For 11 crystals of space group P-1 that contain oxygen, the shear modulus and Poisson's ratio were calculated with MACE-MPA-0+D3(BJ), using MACE 0.3.16. The results are given in the following table.

| crystal | shear modulus (GPa) | Poisson's ratio |
|---|---|---|
| NbAsO4 | 39.22 | 0.19 |
| Ga2Ge4O11 | 27.63 | 0.22 |
| Al2Ge4O11 | 29.37 | 0.24 |
| RbBH8O7 | 8.91 | 0.31 |
| Ba2Sr2ZrHf3O12 | 89.01 | 0.26 |
| In2Ge4O11 | 23.46 | 0.27 |
| Na2ZnSnO4 | 59.90 | 0.25 |
| In8SiGeO16 | 43.70 | 0.25 |
| Te3SeO12 | 87.15 | 0.21 |
| Ba2Sr2Zr3HfO12 | 82.23 | 0.27 |
| Ga8GeSnO16 | 67.92 | 0.30 |

Within this set of crystals, the shear modulus and the Poisson's ratio showed no clear connection.